## Calculated distance to the site's neighbours, maximum gap near the Fermi level and change in volume per atom for boron-doped crystals

Below are the distance to the site's neighbours, maximum gap near the Fermi level and change in volume per atom for 14 boron-doped crystals. All values are my own calculations, done with PBE in Quantum ESPRESSO 7.5.

| crystal | crystal structure | defect | mean distance to neighbours (Å) | max. gap near the Fermi level (eV) | change in volume (%) |
|---|---|---|---|---|---|
| SiO2 | P6_322 | B-doped, cell of 36 atoms | 1.460 | 5.2 | -3.6 |
| Y2Si3N4O3 | P-42_1m | B-doped, cell of 48 atoms | 1.579 | 2.4 | -1.4 |
| Si5GeN8 | I-4 | B-doped, cell of 28 atoms | 1.612 | 3.6 | -2.5 |
| GaAlN2 | P3m1 | B-doped, cell of 36 atoms | 1.663 | 2.8 | -3.3 |
| NbSi2BiO8 | I-4m2 | B-doped, cell of 36 atoms | 1.705 | 1.3 | -0.4 |
| MgSiO3 | Imm2 | B-doped, cell of 30 atoms | 1.834 | 4.2 | -0.9 |
| Si3GeO8 | Cmmm | B-doped, cell of 24 atoms | 1.952 | 3.5 | 2.2 |
| Si4GeC5 | Cm | B-doped, cell of 30 atoms | 1.958 | 1.2 | 1.5 |
| SiC | Imm2 | B-doped, +2.25% biaxial strain in the (110) plane, cell of 32 atoms | 1.968 | 1.0 | 0.5 |
| Zn6SeS5 | P3m1 | B-doped, cell of 36 atoms | 1.984 | 1.2 | -1.8 |
| TiSi4C5 | R3m | B-doped, cell of 40 atoms | 1.986 | 0.5 | 1.1 |
| GaAlP2 | P-4m2 | B-doped, cell of 24 atoms | 2.061 | 1.4 | -4.3 |
| Si | diamond | B-doped, cell of 32 atoms | 2.072 | 0.6 | -2.9 |
| SiSnC2 | P6_3mc | B-doped, cell of 32 atoms | 2.086 | 1.0 | 1.0 |

The maximum gap near the Fermi level ranges from 0.5 eV for B-doped TiSi4C5 to 5.2 eV for B-doped SiO2. On the whole, the distance to the site's neighbours is smaller where the maximum gap near the Fermi level is larger.

B-doped MgSiO3 and B-doped Y2Si3N4O3 go against this. B-doped MgSiO3 has the larger maximum gap near the Fermi level of the two, 4.2 eV compared with 2.4 eV, but its distance to the site's neighbours, 1.834 Å, is larger than the 1.579 Å of B-doped Y2Si3N4O3. B-doped GaAlP2 and B-doped SiC also go against the trend: B-doped GaAlP2 has the larger maximum gap near the Fermi level (1.4 eV against 1.0 eV), yet its distance to the site's neighbours is larger, 2.061 Å against 1.968 Å for B-doped SiC. Averaged over the 5 crystals that contain oxygen, the maximum gap near the Fermi level is 3.3 eV. For the rest it is 1.5 eV.